## Density and density of states near the Fermi level in a set of crystals of space group P-6m2 that contain nitrogen

This table collects calculated density and density of states near the Fermi level for 16 crystals of space group P-6m2 that contain nitrogen, obtained with PBEsol in the unnamed plane-wave code.

\begin{tabular}{lrr}
\hline
crystal & density (g/cm³) & DOS within 0.2 eV of the Fermi level (states/eV per atom) \\
\hline
AgHgN & 9.69 & 0.117 \\
ZrHf3N4 & 12.31 & 0.260 \\
TaMo3N4 & 10.87 & 0.328 \\
CrMo3C2N2 & 8.54 & 0.355 \\
Zr3NbN4 & 7.69 & 0.380 \\
TiW3N4 & 13.83 & 0.387 \\
Zr2Mo3N5 & 8.39 & 0.415 \\
V2W3N5 & 12.75 & 0.422 \\
TiTa2N3 & 12.16 & 0.433 \\
W3MoN4 & 14.57 & 0.487 \\
Hf2TaN3 & 14.20 & 0.572 \\
Ru2Mo3N5 & 9.29 & 0.627 \\
Mo2PN & 8.28 & 0.630 \\
CrRu3N4 & 9.36 & 0.663 \\
ScCu2N2Cl & 5.19 & 0.905 \\
NbRuN2 & 8.95 & 0.906 \\
\hline
\end{tabular}

- NbRuN2 has the highest density of states near the Fermi level in the table, 0.906 states/eV per atom, and AgHgN has the lowest, 0.117 states/eV per atom.
- Comparing the density with the density of states near the Fermi level across the table reveals no clear pattern.
- Grouping the crystals shows that the 3 which contain ruthenium reach a mean density of states near the Fermi level of 0.732 states/eV per atom, against 0.438 states/eV per atom for the others.